The following density and effective hole mass of 12 crystals that contain silver come from calculations I ran in the unnamed code with r2SCAN+D3(BJ). I did not calculate the mean atomic mass. It follows from the chemical formula.

| crystal | mean atomic mass (u) | density (g/cm³) | hole mass (mₑ) |
|---|---|---|---|
| TaAgO3 (Fd-3m) | 67.4 | 7.99 | 1.135 |
| AlGaAg2O4 (P-3m1) | 47.1 | 6.88 | 1.005 |
| SrAgBiSe3 (P2_1/m) | 106.9 | 6.60 | 0.823 |
| AgHgAsS3 (Cc) | 79.9 | 6.05 | 0.902 |
| ScAgO2 (R-3m) | 46.2 | 5.63 | 0.707 |
| LiIn2AgTe4 (I-4) | 106.9 | 5.38 | 0.303 |
| LiIn2AgSe4 (I-4) | 82.5 | 5.14 | 0.414 |
| AgNO2 (Imm2) | 38.5 | 4.90 | 1.610 |
| Na2Al3AgO6 (C2/c) | 27.6 | 4.72 | 1.719 |
| Zn2AlAgSe2S2 (Fmm2) | 61.0 | 4.69 | 0.913 |
| Mg2AlAgS4 (I-42m) | 39.0 | 2.99 | 1.731 |
| CaMgAlAgS4 (I-4) | 40.9 | 2.90 | 1.837 |

I see a general tendency for the effective hole mass to decrease as the mean atomic mass increases. TaAgO3 and ScAgO2 go against this: TaAgO3 has the higher mean atomic mass of the two (67.4 u against 46.2 u), yet its effective hole mass is larger (1.135 mₑ against 0.707 mₑ). CaMgAlAgS4 has the largest effective hole mass in the table, at 1.837 mₑ, and LiIn2AgTe4 the smallest, at 0.303 mₑ. I find a mean effective hole mass of 1.441 mₑ for the 5 crystals that contain aluminium and of 0.842 mₑ for the remainder.